**Calculated densities of states near the Fermi level for crystals that contain titanium**

The following 6 crystals that contain titanium were calculated with PBEsol in Quantum ESPRESSO 7.5, and the table reports their densities of states near the Fermi level. Before these calculations, all structures were relaxed with PBE. The mean atomic mass column follows from the formula of each crystal and is included for reference.

```
crystal,mean atomic mass (u),DOS within 0.2 eV of the Fermi level (states/eV per atom)
TiWN (Cmmm),81.90,0.63
ZrTiSe4 (P-4m2),75.83,0.13
TiS (R-3m),39.96,0.81
TiIrSi2 (Pmn2_1),74.06,0.53
TiSiGe (C2/c),49.53,0.37
HfTiN2 (Pmmn),63.59,0.37
```

In this set of crystals, the density of states near the Fermi level shows no clear dependence on the mean atomic mass. The densities of states near the Fermi level range from 0.13 states/eV per atom for ZrTiSe4 to 0.81 states/eV per atom for TiS.